## Crystals of space group Cc: formation energy and band gap

The table lists the formation energy and band gap of 20 crystals of space group Cc, calculated with PBE in GPAW. The mean atomic mass is not a calculated result but follows from the formula.

```
crystal        mean atomic mass (u)  formation energy (eV/atom)  band gap (eV)
ZnCdHgTe3                     126.9                       -0.37           0.23
Cs5KZnSe4                      98.6                       -1.05           1.50
ZnPdIr2B2                      96.3                       -0.29           0.00
CuPdIr2B2                      96.0                       -0.23           0.00
AlIn2As3                       80.2                       -0.32           0.19
Al2GaInSb2As2                  79.0                       -0.25           0.16
CoNi2Ru                        69.3                        0.10           0.00
Nb4AsP3                        67.4                       -0.95           0.00
NaHgAsS3                       65.8                       -0.45           1.68
CuAgAsS3                       57.1                       -0.11           0.00
KFeSeS                         51.5                       -0.71           0.00
SiGe                           50.4                        0.02           0.56
Cu2SnO3                        49.0                       -0.74           0.24
Li2GeSeS2                      38.3                       -0.86           1.91
Al3AsP2                        36.3                       -0.58           1.55
Al2GaP3                        36.1                       -0.56           1.68
MgZn3O4                        35.6                       -1.72           1.30
Li2GeS3                        30.4                       -0.91           2.37
InP3O9                         27.1                       -1.99           4.41
ScAl3N4                        22.7                       -1.36           3.64
```

- Crystals with a higher mean atomic mass mostly have a smaller band gap.
- Compare Cs5KZnSe4 and KFeSeS: the mean atomic mass is 98.6 u against 51.5 u, so higher for Cs5KZnSe4, but the band gap of Cs5KZnSe4, 1.50 eV, is larger than the 0.00 eV of KFeSeS.
- The same holds for ZnCdHgTe3 relative to CoNi2Ru: with 126.9 u against 69.3 u, ZnCdHgTe3 has the higher mean atomic mass, and its band gap is nevertheless larger, at 0.23 eV against 0.00 eV.
- The 3 crystals that contain copper have a mean band gap of 0.08 eV, the others one of 1.25 eV.